Germanium-doped crystals: change in volume per atom and distance to the site's neighbours

The table lists the change in volume per atom and distance to the site's neighbours of 11 germanium-doped crystals, calculated with PBEsol in the unnamed code.

\begin{tabular}{lrrrr}
\hline
crystal & crystal structure & defect & change in volume (\%) & mean distance to neighbours (Å) \\
\hline
ThAl4C4 & I4/m & Ge-doped, cell of 27 atoms & 0.12 & 1.9966 \\
Mg2C & antifluorite & Ge-doped, cell of 48 atoms & -0.44 & 2.1761 \\
AlRu & CsCl type & Ge-doped, cell of 32 atoms & 0.00 & 2.5484 \\
Zn2AlCuS4 & I-42m & Ge-doped, cell of 40 atoms & 1.04 & 2.4134 \\
InAs & wurtzite & Ge-doped, cell of 36 atoms & -0.61 & 2.5211 \\
Al3Ga4Sb7 & R3m & Ge-doped, cell of 42 atoms & 0.77 & 2.6998 \\
Na4HgP2 & R-3m & Ge-doped, cell of 28 atoms & 1.44 & 2.4759 \\
CdS & wurtzite & Ge-doped, cell of 36 atoms & 0.57 & 2.5785 \\
AlGaSbAs & Pmm2 & Ge-doped, cell of 32 atoms & 0.06 & 2.4628 \\
Ga3InP4 & Amm2 & Ge-doped, cell of 32 atoms & 0.72 & 2.4518 \\
Ti8C5 & R-3m & Ge-doped, cell of 26 atoms & 4.26 & 2.3314 \\
\hline
\end{tabular}

No clear relation between the change in volume per atom and the distance to the site's neighbours is apparent in this table. The largest change in volume per atom in the table is found for Ge-doped Ti8C5, with 4.26 %. The smallest change in volume per atom is that of Ge-doped InAs, with -0.61 %.